Films with (110) faces compared by minimum direct gap and electron affinity

Listed below are 12 films with (110) faces together with their minimum direct gap and electron affinity, as calculated in GPAW at the PBE0@PBE level. Note for reference: the atomic positions and cells were relaxed with r2SCAN before these calculations were run.

```
crystal,crystal structure,film,minimum direct gap (eV),electron affinity (eV)
ZrGeTe4(110),Cmc2_1,11.6 Å,1.733,3.7
AlAs(110),zinc blende,8.0 Å,3.021,3.7
AgGaS2(110),I-42d,8.0 Å,3.693,3.6
GaN(110),zinc blende,11.1 Å,3.493,3.5
SiGeO4(110),C222_1,15.0 Å,7.088,3.0
HfSiO4(110),I4_1/amd,4.6 Å,6.554,2.9
SiC(110),zinc blende,"9.2 Å, H-capped",3.619,2.4
Ba2YTaO6(110),Fm-3m,8.9 Å,4.447,2.4
MgO(110),rock salt,6.0 Å,4.369,2.1
Na2PtH6(110),Fm-3m,10.2 Å,5.422,1.9
SiO2(110),C222_1,4.3 Å,8.263,1.9
Cs3AlF6(110),Fm-3m,13.0 Å,7.690,0.9
```

The minimum direct gap and the electron affinity tend to move in opposite directions: a larger minimum direct gap mostly goes with a smaller electron affinity. One case running against this is SiGeO4(110), whose minimum direct gap (7.088 eV) exceeds that of MgO(110) (4.369 eV) while its electron affinity (3.0 eV) is larger than that of MgO(110) (2.1 eV).